Results for crystals of space group P-6m2: effective electron mass, minimum direct gap and mean nearest-neighbour distance

We calculated the effective electron mass, minimum direct gap and mean nearest-neighbour distance of 17 crystals of space group P-6m2 with r2SCAN, using the unnamed plane-wave code, and the results are given below.

| crystal | electron mass (mₑ) | minimum direct gap (eV) | mean nearest-neighbour distance (Å) |
|---|---|---|---|
| K3Na3Bi2 | 0.06 | 0.354 | 3.4022 |
| BaAs | 0.20 | 1.085 | 2.9957 |
| Pb4Se3S | 0.28 | 1.461 | 2.9641 |
| K2ZnCdP2 | 0.11 | 0.576 | 2.7984 |
| La2BeSb2Te | 0.58 | 1.219 | 2.7617 |
| La2BeSb2S | 0.58 | 0.777 | 2.7083 |
| La2BeAs2Te | 0.71 | 1.865 | 2.5877 |
| Y2BeAs2Te | 0.57 | 1.914 | 2.5095 |
| AlGaIn2S6 | 0.15 | 0.770 | 2.4420 |
| CaZnO2 | 0.24 | 1.762 | 2.1674 |
| Sc2AlInO6 | 0.60 | 3.278 | 1.9980 |
| Al2GaInO6 | 0.31 | 2.679 | 1.9702 |
| Sc2AlGaO6 | 0.58 | 4.040 | 1.9374 |
| KSrCO3F | 0.61 | 4.723 | 1.8280 |
| HfGeO4 | 0.68 | 5.077 | 1.7787 |
| GeSnO4 | 0.33 | 2.859 | 1.7656 |
| SiGeO4 | 0.54 | 5.026 | 1.6303 |

Of all entries, the minimum direct gap was largest for HfGeO4 (5.077 eV) and smallest for K3Na3Bi2 (0.354 eV). Where the minimum direct gap was larger, the mean nearest-neighbour distance was usually smaller.

This did not hold for Pb4Se3S and AlGaIn2S6. Pb4Se3S had a larger minimum direct gap (1.461 eV, against 0.770 eV for AlGaIn2S6), and yet its mean nearest-neighbour distance was larger: 2.9641 Å against 2.4420 Å. A further exception appeared when BaAs was compared with K2ZnCdP2. Despite the larger minimum direct gap of BaAs (1.085 eV, against 0.576 eV for K2ZnCdP2), the mean nearest-neighbour distance of BaAs came out larger: 2.9957 Å for BaAs and 2.7984 Å for K2ZnCdP2. Averaged over the 8 crystals that contain oxygen, the minimum direct gap was 3.680 eV, compared with 1.113 eV for the others.